**How crystals that contain antimony compare in minimum direct gap, density and effective electron mass**

Each of the 7 crystals that contain antimony in this table comes with its minimum direct gap, density and effective electron mass, as calculated with rev-vdW-DF2 in VASP 6.6.1.

| crystal | structure | minimum direct gap (eV) | density (g/cm³) | electron mass (mₑ) |
|---|---|---|---|---|
| SbSeI | Pnma | 1.307 | 5.732 | 0.26 |
| Sb2O3 | Fd-3m | 3.176 | 5.663 | 0.56 |
| Sc3GeSbSe7 | P3m1 | 0.916 | 4.991 | 0.94 |
| Sb2S3 | Pnma | 1.222 | 4.655 | 0.43 |
| TiSb2O6F2 | P-3m1 | 1.411 | 4.535 | 0.40 |
| Mg2SiSnSb4 | I-4 | 0.558 | 4.313 | 0.06 |
| Sn2SbS2Cl3 | Cmc2_1 | 0.999 | 3.916 | 0.43 |

Sorting the crystals by density does not bring any clear order to their effective electron masses. Of all the crystals here, Sc3GeSbSe7 has the largest effective electron mass (0.94 mₑ) and Mg2SiSnSb4 the smallest (0.06 mₑ).